Data set of films that contain sulfur: surface energy, work function and band gap

The surface energy, work function and band gap listed here for 9 films that contain sulfur are calculated values. We obtained them with PBE in VASP 6.6.1.

```
crystal	crystal structure	film	surface energy (J/m²)	work function (eV)	band gap (eV)
NaY2ScS4(010)	C2/m	5.8 Å	0.948	2.68	0.0
NbPS(001)	Immm	18.0 Å	1.163	5.09	0.0
YbTlSeS(11-20)	R3m	6.3 Å	0.388	4.65	0.0
CoSbS(100)	Pmn2_1	9.1 Å	1.020	4.78	0.0
Rb2PtS2(100)	Immm	5.5 Å	0.802	3.27	0.0
TiS(10-10)	NiAs type	11.3 Å	1.030	3.96	0.0
ZrCS(010)	C2/m	3.6 Å	0.058	4.70	0.0
MgHgS2(110)	P4/mmm	8.1 Å	0.237	4.90	0.0
NiS(10-10)	NiAs type	12.0 Å	0.446	5.38	0.0
```

Of the crystals listed, NbPS(001) has the highest surface energy (1.163 J/m²) and ZrCS(010) the lowest (0.058 J/m²). Within this set, there is no clear link between surface energy and work function.